### Calculated elastic constant C44 and Young's modulus of crystals that contain germanium

The following table contains the calculated elastic constant C44 and Young's modulus for 13 crystals that contain germanium. All values were obtained with MACE-MPA-0 in MACE.

<table>
<tr><th>crystal</th><th>structure</th><th>C44 (GPa)</th><th>Young's modulus (GPa)</th></tr>
<tr><td>Ta6SiGe</td><td>Pm-3</td><td>90.78</td><td>269</td></tr>
<tr><td>Ba2MoGeO6</td><td>P4/mmm</td><td>82.46</td><td>187</td></tr>
<tr><td>Co3Ge2Se2</td><td>R-3m</td><td>67.51</td><td>129</td></tr>
<tr><td>TiNbSiGeO8</td><td>I-4m2</td><td>59.14</td><td>195</td></tr>
<tr><td>Al2Ni7Ge2</td><td>P-6m2</td><td>46.51</td><td>152</td></tr>
<tr><td>Si4GeC</td><td>P3m1</td><td>35.30</td><td>90</td></tr>
<tr><td>SiGe2Sn</td><td>P-4m2</td><td>27.72</td><td>61</td></tr>
<tr><td>LaTaSiGeO8</td><td>I-4m2</td><td>21.14</td><td>126</td></tr>
<tr><td>CdAu2Ru2Ge</td><td>P-6m2</td><td>15.97</td><td>91</td></tr>
<tr><td>SiGe2Pb3</td><td>P3m1</td><td>11.88</td><td>37</td></tr>
<tr><td>GeSn4</td><td>R-3m</td><td>9.50</td><td>28</td></tr>
<tr><td>CdAu2Pt2Ge</td><td>P-6m2</td><td>4.10</td><td>31</td></tr>
<tr><td>ZrGe5Sn4</td><td>R3m</td><td>3.38</td><td>24</td></tr>
</table>

Crystals with a higher elastic constant C44 generally had a higher Young's modulus, although the trend was not strict. An exception was Si4GeC, whose elastic constant C44 of 35.30 GPa exceeded the 21.14 GPa of LaTaSiGeO8, while its Young's modulus of 90 GPa was lower than the 126 GPa of LaTaSiGeO8. An additional deviation was observed between SiGe2Sn and CdAu2Ru2Ge. Compared with CdAu2Ru2Ge, SiGe2Sn showed a higher elastic constant C44 (27.72 GPa against 15.97 GPa), while its Young's modulus was lower (61 GPa against 91 GPa).